For 18 crystals of three elements I computed the Debye temperature, mean nearest-neighbour distance and longitudinal speed of sound with EAM. The calculations were carried out in LAMMPS, and the table summarizes the results.

| crystal | structure | elastic Debye temperature (K) | mean nearest-neighbour distance (Å) | longitudinal speed of sound (km/s) |
|---|---|---|---|---|
| TiTaW2 | P4/mmm | 339.16 | 2.788 | 4.9 |
| Ta3WMo2 | Amm2 | 326.38 | 2.770 | 4.9 |
| Ta3AgW4 | Pm | 308.10 | 2.754 | 4.6 |
| Ti3TaW4 | Cmmm | 326.55 | 2.743 | 4.8 |
| AlCo2Ag | P-6m2 | 343.63 | 2.692 | 5.0 |
| AlCu3Ag | R3m | 262.55 | 2.655 | 4.3 |
| AlCoPt2 | R3m | 289.16 | 2.654 | 4.5 |
| Cu2AgPt | P2 | 259.40 | 2.642 | 3.8 |
| AgPtMo6 | Pm-3 | 411.01 | 2.602 | 5.9 |
| CoNi2Pt2 | R3m | 284.44 | 2.545 | 4.3 |
| CoNiPt2 | Cm | 269.11 | 2.545 | 4.3 |
| Co3Ni3Pt2 | C2/m | 322.11 | 2.542 | 4.6 |
| Fe5CoNi4 | C2/m | 362.39 | 2.512 | 5.0 |
| FeCoNi | Amm2 | 373.63 | 2.505 | 5.1 |
| CoCu2Pt | Pmmm | 290.65 | 2.501 | 4.2 |
| FeCo4Pd | Cm | 350.30 | 2.496 | 5.1 |
| CoNi2Pt2 | Imm2 | 275.65 | 2.487 | 4.2 |
| Fe2Ni3Pt3 | P4mm | 275.43 | 2.485 | 4.2 |

Of the crystals in the table, TiTaW2 has the largest mean nearest-neighbour distance, 2.788 Å, and Fe2Ni3Pt3 has the smallest, 2.485 Å. The mean nearest-neighbour distances and longitudinal speeds of sound in the table do not vary together in any evident manner.